Table of crystals that contain barium: refractive index and density

With PBEsol in VASP, the refractive index and density were calculated for 9 crystals that contain barium. The results are listed in the table.

| crystal | structure | long-wavelength refractive index | density (g/cm³) |
|---|---|---|---|
| BaTi2PbO6 | P4/mmm | 2.75 | 7.21 |
| BaSr2Ti3O9 | P-3m1 | 2.55 | 5.51 |
| BaSrTi2O6 | Amm2 | 2.50 | 5.62 |
| BaZr2PbO6 | Pmm2 | 2.34 | 7.08 |
| Ba2BiPO6 | Fm-3m | 2.32 | 7.57 |
| Ba2HfTiO6 | Amm2 | 2.27 | 7.23 |
| BaZrO3 | Imma | 2.22 | 6.24 |
| Ba2CaTeO6 | I4/m | 2.00 | 6.08 |
| BaO | P4_2/mnm | 1.90 | 4.83 |

Of all entries, the density of Ba2BiPO6 is highest (7.57 g/cm³). That of BaO is lowest (4.83 g/cm³). The refractive index and the density are not related in any clear way here.